Maximum gap near the Fermi level and maximum atomic spin moment across point defects in crystals that contain oxygen

Below are maximum gap near the Fermi level and maximum atomic spin moment of 9 point defects in crystals that contain oxygen, calculated with r2SCAN using the unnamed plane-wave code. All structures had been relaxed with PBE before these runs.

```
crystal    crystal structure                                             defect  max. gap near the Fermi level (eV)  max. spin moment of an atom (μB)
Si2GeO6                   C2                          B-doped, cell of 36 atoms                                 4.7                               0.2
Al2O3                   R-3c                          N-doped, cell of 40 atoms                                 4.3                               0.6
Mg2TiO4               spinel                Mg-on-Ti antisite, cell of 28 atoms                                 3.9                               0.4
Sc2ZnGeO6                 R3  Zn-on-Sc antisite (site 1 of 2), cell of 40 atoms                                 3.6                               0.1
YTaO4                   P2_1                        Y vacancy, cell of 23 atoms                                 2.7                               0.4
MgZn3O4                   Cm         Mg vacancy (site 1 of 2), cell of 31 atoms                                 1.5                               0.4
LiCrO2                  C2/m                          F-doped, cell of 32 atoms                                 1.4                               2.6
NbFeO4                 I-4m2                         Zn-doped, cell of 48 atoms                                 0.9                               3.8
NaMnO2                  P2/c                       Mn vacancy, cell of 31 atoms                                 0.3                               3.2
```

The maximum gap near the Fermi level ranges from 0.3 eV for the Mn vacancy in NaMnO2 to 4.7 eV for B-doped Si2GeO6. Crystals with a larger maximum atomic spin moment mostly have a smaller maximum gap near the Fermi level. N-doped Al2O3 breaks the pattern relative to the Zn-on-Sc antisite in Sc2ZnGeO6, with a larger maximum atomic spin moment (0.6 μB vs 0.1 μB) but a larger maximum gap near the Fermi level (4.3 eV vs 3.6 eV).